Density and mean nearest-neighbour distance of crystals of two elements

Below are 12 crystals of two elements with their density and mean nearest-neighbour distance. The values come from PET-OMat-S calculations run in UPET. The mean atomic mass is taken from the formula of each crystal. It is not a result of the calculations.

```
crystal,structure,density (g/cm³),mean nearest-neighbour distance (Å),mean atomic mass (u)
Al2O3,Ia-3,3.7,1.8765,20
CuRu,Cmmm,10.3,2.5880,82
Ni3Rh5,Cmm2,11.1,2.5834,86
Si3Ge,R3,3.1,2.3795,39
BiSb,wurtzite,6.6,2.9897,165
TiTa6,R-3,14.9,2.8505,162
Ag2O3,Pn-3m,6.7,2.2015,53
ZrCr2,cubic Laves,7.2,2.6657,65
CoNi3,Cmmm,9.0,2.4693,59
ReW3,Immm,19.3,2.7274,184
Zn6Mo,Fm-3m,7.1,2.7289,70
AuPd,CsCl type,15.1,2.7853,152
```

The mean nearest-neighbour distance is largest for BiSb, at 2.9897 Å, and smallest for Al2O3, at 1.8765 Å. Crystals with a larger mean nearest-neighbour distance tend to have a higher mean atomic mass as well. Not every crystal fits. TiTa6 has the larger mean nearest-neighbour distance (2.8505 Å, against 2.7274 Å for ReW3) but the lower mean atomic mass (162 u, against 184 u).